# Calculated mean nearest-neighbour distance and density for crystals that contain iridium

Below you find the mean nearest-neighbour distance and density of 14 crystals that contain iridium. None of these values were measured. They were calculated with PBEsol in VASP 6.6.1.

| crystal | structure | mean nearest-neighbour distance (Å) | density (g/cm³) |
|---|---|---|---|
| YIr2 | cubic Laves | 2.802 | 14.9 |
| TiIr7 | Fm-3m | 2.710 | 20.5 |
| Cu2Ir2W3Mo | Pm | 2.655 | 16.9 |
| TiTaNb2Ir8 | R3m | 2.637 | 17.1 |
| Hf3IrSi4 | Pm | 2.539 | 11.0 |
| Pt3IrGe4 | Pm | 2.467 | 13.9 |
| IrRuGe | P4/nmm | 2.467 | 13.8 |
| TiPd2IrSi4 | Pm | 2.461 | 8.3 |
| CoIrSi | P6_3/mmc | 2.392 | 13.0 |
| NiPdIr2Si4 | Pm | 2.373 | 10.0 |
| CoIrSi2 | P2_1 | 2.356 | 10.6 |
| KNa2IrF6 | Fm-3m | 2.264 | 3.8 |
| BaSrIr2O6 | P4/mmm | 2.149 | 9.3 |
| NbVIr2O8 | Cmm2 | 1.925 | 8.5 |

Now compare the density with the mean nearest-neighbour distance. Crystals with a higher density mostly have a larger mean nearest-neighbour distance as well. This is a tendency, not a strict rule. Be careful with this trend. For CoIrSi2, the density is 10.6 g/cm³ and the mean nearest-neighbour distance is 2.356 Å. For TiPd2IrSi4, the density is 8.3 g/cm³ and the mean nearest-neighbour distance is 2.461 Å. Here the higher density comes with a mean nearest-neighbour distance that is smaller. The mean nearest-neighbour distance is largest for YIr2. Its value is 2.802 Å. The mean nearest-neighbour distance is smallest for NbVIr2O8. Its value is 1.925 Å.